## Density of states near the Fermi level and work function of films that contain silicon

For 10 films that contain silicon, the table gives density of states near the Fermi level and work function. The values come from r2SCAN calculations that I run in the unnamed plane-wave code. Before these calculations, PBEsol serves to relax the crystal structures.

```
crystal          crystal structure                    film  DOS within 0.2 eV of the Fermi level (states/eV per atom)  work function (eV)
ZrCo6Si6(10-11)             P6/mmm                  11.0 Å                                                       0.57               5.008
PtSi(010)                     Pnma                   7.2 Å                                                       0.35               4.944
CoPtSi2(100)                Pmn2_1                  10.3 Å                                                       0.34               4.807
NiSi(001)                        –  9 Å, Ni at the surface                                                       0.28               4.802
VReSi4(100)                   C2/m                   7.7 Å                                                       0.56               4.543
VCo2WSi2(010)               Pmc2_1                  13.6 Å                                                       0.86               4.457
HfNiSi2(100)                Pmn2_1                   5.7 Å                                                       0.58               4.275
CoCuSi2(010)                Pmc2_1                   5.6 Å                                                       0.60               4.052
TiSiGe(100)                   Fdd2                   6.1 Å                                                       0.65               4.045
ZrReSi(10-10)                P-62m                   6.0 Å                                                       0.63               4.006
```

Crystals with a higher density of states near the Fermi level mostly have a smaller work function, though not without exception. Against this tendency, ZrCo6Si6(10-11) has a higher density of states near the Fermi level than NiSi(001) (0.57 states/eV per atom against 0.28 states/eV per atom) and yet a larger work function (5.008 eV against 4.802 eV). VCo2WSi2(010) and CoCuSi2(010) break the trend too: VCo2WSi2(010) has the higher density of states near the Fermi level (0.86 states/eV per atom against 0.60 states/eV per atom), yet its work function of 4.457 eV is larger than the 4.052 eV of CoCuSi2(010). Of all the crystals here, VCo2WSi2(010) comes out with the highest density of states near the Fermi level (0.86 states/eV per atom), while NiSi(001) has the lowest (0.28 states/eV per atom).